**The lattice parameter c, mean nearest-neighbour distance and band gap of crystals of space group P6_3/mmc that contain iodine**

The table below gives the lattice parameter c, mean nearest-neighbour distance and band gap of 6 crystals of space group P6_3/mmc that contain iodine, calculated with r2SCAN in VASP.

```
crystal,c (Å),mean nearest-neighbour distance (Å),band gap (eV)
RbNiI3,6.7503,3.01,1.067
CsNiI3,6.7556,3.03,1.457
CsVI3,6.9424,3.12,1.615
CsMnI3,6.9464,3.16,2.814
CsMgI3,7.0393,3.17,3.719
InI,6.9591,3.43,2.377
```

On the whole, band gap and lattice parameter c move in the same direction here. Crystals with a larger band gap mostly show a larger lattice parameter c. CsMnI3 and InI run against this: CsMnI3 has the larger band gap (2.814 eV against 2.377 eV), yet its lattice parameter c is smaller (6.9464 Å against 6.9591 Å). The band gap runs from 1.067 eV for RbNiI3 up to 3.719 eV for CsMgI3.